Calculated band gaps for crystals that contain tellurium

Using PySCF at the HSE06 level, we computed the band gaps of 12 crystals that contain tellurium. The table collects these results. We did not relax the structures again, since they had already been relaxed with rev-vdW-DF2. No calculation is behind the mean atomic mass. The formula of each crystal determines it.

| crystal | band gap (eV) | mean atomic mass (u) |
|---|---|---|
| Ge3SnTeSeS2 (Pm) | 0.67 | 75.91 |
| Ge3SnTe2S2 (Pm) | 0.87 | 81.99 |
| Ge2Sn2TeSe2S (Pm) | 0.90 | 87.54 |
| Ge3SnTeSe3 (Pm) | 0.91 | 87.64 |
| Ge2SnTeSe2 (P3m1) | 0.54 | 91.59 |
| GeTe (rock salt) | 0.51 | 100.11 |
| WMoTe2SeS (P3m1) | 0.97 | 107.67 |
| Mo2Te3Se (P3m1) | 0.99 | 108.95 |
| MoTe2 (P6_3/mmc) | 1.11 | 117.05 |
| SnPb2TeSe2 (P3m1) | 0.44 | 136.44 |
| WTe2 (R3m) | 1.25 | 146.35 |
| Bi2Te2Se (R-3m) | 0.51 | 150.43 |

Of the crystals in the table, WTe2 has the largest band gap, 1.25 eV, and SnPb2TeSe2 has the smallest, 0.44 eV. We looked for a link between the band gap and the mean atomic mass in this table and found none that is clear. The 3 crystals that contain molybdenum have a mean band gap of 1.02 eV, the others one of 0.73 eV.